Below you will find formation energy, mean nearest-neighbour distance and density of 9 crystals of space group Amm2. The numbers come from LDA calculations run in SIESTA 5.4.2. Unlike the other columns, mean atomic mass follows from the chemical formula alone.

| crystal | formation energy (eV/atom) | mean nearest-neighbour distance (Å) | mean atomic mass (u) | density (g/cm³) |
|---|---|---|---|---|
| Al4SiSnO10 | −3.0076 | 1.8196 | 25.92 | 4.3 |
| TaNbSbAsO10 | −2.1193 | 1.8255 | 45.04 | 4.9 |
| MgZnSn4O10 | −2.0802 | 2.0234 | 45.28 | 5.8 |
| Mg7ZnTe2Se6 | −1.0470 | 2.5545 | 60.28 | 3.7 |
| Ge7C | 0.4173 | 2.2404 | 65.05 | 5.2 |
| Ta2VCN2 | −1.2767 | 1.9859 | 75.48 | 11.7 |
| TaAgS3 | −0.6802 | 2.3991 | 77.00 | 6.9 |
| ZnPb5Se2S4 | −0.4909 | 2.6967 | 115.63 | 7.8 |
| HgPb3Te3Se | −0.3378 | 2.9064 | 160.50 | 8.8 |

Sorting by formation energy mostly sorts by mean atomic mass as well: crystals with a higher formation energy generally show a higher mean atomic mass. Ge7C and TaAgS3 are a case where it does not hold. Ge7C has 0.4173 eV/atom for formation energy and TaAgS3 has −0.6802 eV/atom, yet the mean atomic mass of Ge7C is lower, at 65.05 u against 77.00 u. The 3 crystals that contain oxygen have a mean formation energy of −2.4024 eV/atom, against −0.5692 eV/atom for the rest.